**Table of distance to the site's neighbours, maximum atomic spin moment and density of states near the Fermi level for point defects in crystals that contain cobalt**

Below, 16 point defects in crystals that contain cobalt are listed together with their distance to the site's neighbours, maximum atomic spin moment and density of states near the Fermi level. All values were obtained from calculations with PBEsol in the unnamed code.

| crystal | crystal structure | defect | mean distance to neighbours (Å) | max. spin moment of an atom (μB) | DOS within 0.4 eV of the Fermi level (states/eV per atom) |
|---|---|---|---|---|---|
| MnCoTeC | Pmn2_1 | P-doped, cell of 32 atoms | 2.303 | 2.288 | 0.66 |
| CoSi | CsCl type | 3.12% Zn | 2.475 | 0.500 | 0.70 |
| Co2AuSn | Pmmm | Ga-doped, +1% biaxial strain in the (100) plane, cell of 32 atoms | 2.747 | 0.762 | 1.01 |
| Mn2CoIrGe2 | P-6m2 | Cu-doped, cell of 36 atoms | 2.587 | 2.732 | 0.72 |
| MnCo2Ge | Heusler | Ni-doped, cell of 32 atoms | 2.470 | 3.066 | 0.44 |
| VCo4Ni3Si4 | Pm | 25% Cu | 2.571 | 0.337 | 0.75 |
| CoCuPt2 | Pmmm | 12.5% Pd | 2.649 | 1.998 | 0.95 |
| Co3Ni3Pt2 | Pmmm | 8.33% Pd | 2.614 | 1.856 | 1.22 |
| Co2NiMo2 | I4/mmm | Zn-doped, cell of 25 atoms | 2.594 | 1.044 | 1.14 |
| CoRh | WC type | Fe-doped, cell of 36 atoms | 2.603 | 2.749 | 1.25 |
| CoCu3 | Cmcm | 16.7% Au | 2.613 | 1.665 | 0.72 |
| CrCoSi2 | P2_1 | 6.25% Sn | 2.680 | 0.453 | 0.76 |
| CoNiB | Ima2 | Fe-doped, cell of 24 atoms | 2.439 | 1.930 | 0.99 |
| Al2GaCo3 | P4/mmm | Pb-doped, cell of 24 atoms | 2.561 | 0.250 | 0.58 |
| Co2NiPt | Pmmm | 12.5% Zn | 2.574 | 1.761 | 1.16 |
| Co3NiB2 | Cmmm | Fe-doped, cell of 36 atoms | 2.436 | 1.898 | 0.95 |

No consistent connection is found here between maximum atomic spin moment and distance to the site's neighbours. With 3.066 μB, the maximum atomic spin moment of Ni-doped MnCo2Ge is the largest in the table. That of Pb-doped Al2GaCo3, 0.250 μB, is the smallest.